Table of bulk modulus and minimum optical phonon frequency for crystals that contain carbon

We ran GFN1-xTB calculations in tblite for 10 crystals that contain carbon and report their bulk modulus and minimum optical phonon frequency in the following table. No calculation was needed for the mean atomic mass, which is given by the formula.

| crystal | structure | bulk modulus (GPa) | min. optical phonon at Γ (cm⁻¹) | mean atomic mass (u) |
|---|---|---|---|---|
| Ti4CN3 | Pm-3m | 245.60 | 210 | 30.69 |
| HfTi3C3N | R3m | 230.75 | 98 | 46.52 |
| HfTi3CN3 | R3m | 213.81 | 96 | 47.02 |
| Si3SnC4 | P3m1 | 198.43 | 99 | 31.38 |
| Si5PbC6 | P31m | 185.88 | 140 | 34.97 |
| Si2Ge3C5 | Cm | 170.68 | 140 | 33.41 |
| TiGe3C4 | P3m1 | 157.69 | 86 | 39.23 |
| Si4Ge2SnC3 | R3m | 112.89 | 43 | 41.23 |
| Ti4GeC3 | P-43m | 107.23 | 85 | 37.52 |
| Ge7C | P-43m | 83.90 | 70 | 65.05 |

Ti4CN3 has the highest minimum optical phonon frequency in the table, 210 cm⁻¹, and Si4Ge2SnC3 the lowest, 43 cm⁻¹. In most cases, the crystal with the higher minimum optical phonon frequency also has the higher bulk modulus. Against the tendency, the bulk modulus of Si2Ge3C5 is lower than that of HfTi3CN3 (170.68 GPa against 213.81 GPa), even though Si2Ge3C5 has the higher minimum optical phonon frequency (140 cm⁻¹ against 96 cm⁻¹). Si5PbC6 and HfTi3C3N are another exception. Si5PbC6 has the higher minimum optical phonon frequency (140 cm⁻¹ against 98 cm⁻¹), yet its bulk modulus is lower than that of HfTi3C3N (185.88 GPa against 230.75 GPa). Averaged over the 5 crystals that contain germanium, the minimum optical phonon frequency is 85 cm⁻¹. For the rest it is 129 cm⁻¹.